# Transverse speed of sound and band gap of crystals that contain aluminium

Using SIESTA with PBE+D3, the transverse speed of sound and band gap were calculated for 12 crystals that contain aluminium, and the results are collected in the table below.

| crystal | structure | transverse speed of sound (km/s) | band gap (eV) |
|---|---|---|---|
| AlN | wurtzite | 6.09 | 4.253 |
| AlSb | zinc blende | 2.73 | 1.316 |
| Al3GaSb4 | P-43m | 2.64 | 0.534 |
| AlGa3Sb4 | P-43m | 2.46 | 0.215 |
| AlGaSbAs | P3m1 | 2.72 | 0.280 |
| AlAs | zinc blende | 3.34 | 1.559 |
| AlGaSbP | P3m1 | 2.96 | 0.261 |
| LaAlO3 | cubic perovskite | 4.61 | 3.482 |
| AlGa2InO6 | R3 | 3.87 | 2.347 |
| Al3As2P | Imm2 | 3.64 | 1.474 |
| AlIn2N3 | I-4m2 | 3.25 | 0.543 |
| MgZnAl4O8 | F-43m | 4.85 | 4.427 |

There is a general tendency for the band gap and the transverse speed of sound to rise together, so a larger band gap usually comes with a higher transverse speed of sound. An exception is Al3GaSb4: its band gap is larger than that of AlGaSbP (0.534 eV against 0.261 eV), yet its transverse speed of sound is lower (2.64 km/s against 2.96 km/s). The transverse speed of sound ranges from 2.46 km/s for AlGa3Sb4 up to 6.09 km/s for AlN. If the table is split, the 5 crystals that contain antimony give a mean transverse speed of sound of 2.70 km/s, and the remaining crystals give 4.24 km/s.